### Crystals of the NiAs type: calculated lattice parameter c and mean nearest-neighbour distance

The following values of lattice parameter c and mean nearest-neighbour distance for 14 crystals of the NiAs type are calculated, not measured. The calculations used PBEsol as implemented in GPAW.

```json
[
  {"crystal": "LuTe", "c (Å)": 7.6338, "mean nearest-neighbour distance (Å)": 2.9925},
  {"crystal": "TaAs", "c (Å)": 7.0292, "mean nearest-neighbour distance (Å)": 2.6097},
  {"crystal": "BaO", "c (Å)": 6.5682, "mean nearest-neighbour distance (Å)": 2.7270},
  {"crystal": "TiSi", "c (Å)": 6.5302, "mean nearest-neighbour distance (Å)": 2.5580},
  {"crystal": "VP", "c (Å)": 6.2700, "mean nearest-neighbour distance (Å)": 2.3766},
  {"crystal": "PbO", "c (Å)": 6.2671, "mean nearest-neighbour distance (Å)": 2.5750},
  {"crystal": "OsSi", "c (Å)": 5.8472, "mean nearest-neighbour distance (Å)": 2.4363},
  {"crystal": "SiGe", "c (Å)": 5.7986, "mean nearest-neighbour distance (Å)": 2.6099},
  {"crystal": "CdO", "c (Å)": 5.7094, "mean nearest-neighbour distance (Å)": 2.3579},
  {"crystal": "CrAs", "c (Å)": 5.5273, "mean nearest-neighbour distance (Å)": 2.4878},
  {"crystal": "BeSe", "c (Å)": 5.5101, "mean nearest-neighbour distance (Å)": 2.4404},
  {"crystal": "ZnPt", "c (Å)": 5.4738, "mean nearest-neighbour distance (Å)": 2.5498},
  {"crystal": "FeS", "c (Å)": 5.0371, "mean nearest-neighbour distance (Å)": 2.2815},
  {"crystal": "FeAs", "c (Å)": 4.8571, "mean nearest-neighbour distance (Å)": 2.4066}
]
```

Where the lattice parameter c is larger, the mean nearest-neighbour distance is usually larger too, although the relation is not strict. The tendency does not hold for VP and ZnPt. Although VP has a larger lattice parameter c (6.2700 Å, against 5.4738 Å for ZnPt), its mean nearest-neighbour distance of 2.3766 Å is smaller than the 2.5498 Å of ZnPt. Likewise, TiSi has a larger lattice parameter c than SiGe (6.5302 Å and 5.7986 Å respectively), although its mean nearest-neighbour distance, 2.5580 Å, is smaller than the 2.6099 Å found for SiGe. Of the crystals listed, LuTe has the largest lattice parameter c (7.6338 Å) and FeAs the smallest (4.8571 Å).